### Elastic constant C12, product of resistivity and mean free path, density of states near the Fermi level and elastic constant C11 computed for elemental crystals

Listed below are the elastic constant C12, product of resistivity and mean free path, density of states near the Fermi level and elastic constant C11 of 6 elemental crystals, as calculated using PBEsol and the GPAW code.

| crystal | structure | C12 (GPa) | resistivity × mean free path (×10⁻¹⁶ Ω m²) | DOS within 0.2 eV of the Fermi level (states/eV per atom) | C11 (GPa) |
|---|---|---|---|---|---|
| K | fcc | 4 | 21.462 | 0.8 | 4.3 |
| Ba | fcc | 8 | 20.169 | 1.6 | 10.3 |
| Li | fcc | 13 | 9.423 | 0.5 | 16.2 |
| Y | fcc | 32 | 10.233 | 1.5 | 62.2 |
| Pb | fcc | 44 | 7.921 | 0.5 | 56.0 |
| Ag | bcc | 121 | 8.123 | 0.3 | 110.1 |

The product of resistivity and mean free path tends to be smaller where the elastic constant C12 is higher, although the trend is not strict. One departure from the trend involves Y and Li: Y has the higher elastic constant C12 of the two (32 GPa versus 13 GPa) but the larger product of resistivity and mean free path (10.233 ×10⁻¹⁶ Ω m² versus 9.423 ×10⁻¹⁶ Ω m²).